Distance to the site's neighbours and gap between filled and empty levels of selenium-doped crystals that contain tellurium

The table lists the distance to the site's neighbours and gap between filled and empty levels of 15 selenium-doped crystals that contain tellurium, calculated with PBEsol in the unnamed plane-wave code.

| crystal | crystal structure | defect | mean distance to neighbours (Å) | gap between filled and empty levels (eV) |
|---|---|---|---|---|
| SnPbTe2 | R-3m | Se-doped, cell of 28 atoms | 3.070 | 0.196 |
| HgTe | zinc blende | Se-doped, cell of 32 atoms | 2.956 | 0.000 |
| As2Te3 | – | Se-doped, sheet, cell of 30 atoms | 2.859 | 0.000 |
| MgTe | NiAs type | Se-doped, cell of 48 atoms | 2.830 | 0.892 |
| Hf2Te3S3 | – | Se-doped, sheet, cell of 32 atoms | 2.827 | 0.000 |
| MgCd2Hg2Te5 | I-4m2 | Se-doped, cell of 30 atoms | 2.686 | 0.252 |
| AgInTe2 | I-42d | Se-doped, cell of 32 atoms | 2.640 | 0.038 |
| InTe | I4/mcm | Se-doped, +1% biaxial strain in the (001) plane, cell of 32 atoms | 2.635 | 0.017 |
| CsRbIn2Te4 | C2 | Se-doped, cell of 32 atoms | 2.622 | 1.530 |
| MoTe2 | – | Se-doped, sheet, cell of 36 atoms | 2.523 | 1.209 |
| ZnTe | P6_422 | Se-doped, cell of 24 atoms | 2.518 | 0.396 |
| Ag2HgGeTe3S | Cm | Se-doped, cell of 32 atoms | 2.513 | 0.000 |
| Cu2HgSiTe4 | I-42m | Se-doped, cell of 32 atoms | 2.480 | 0.000 |
| TaCu3Te4 | P-43m | Se-doped, cell of 32 atoms | 2.440 | 0.995 |
| ZnCd2Hg3Te3S3 | Cm | Se-doped, cell of 36 atoms | 2.430 | 0.000 |

Across these crystals, the gap between filled and empty levels varies without a clear dependence on the distance to the site's neighbours.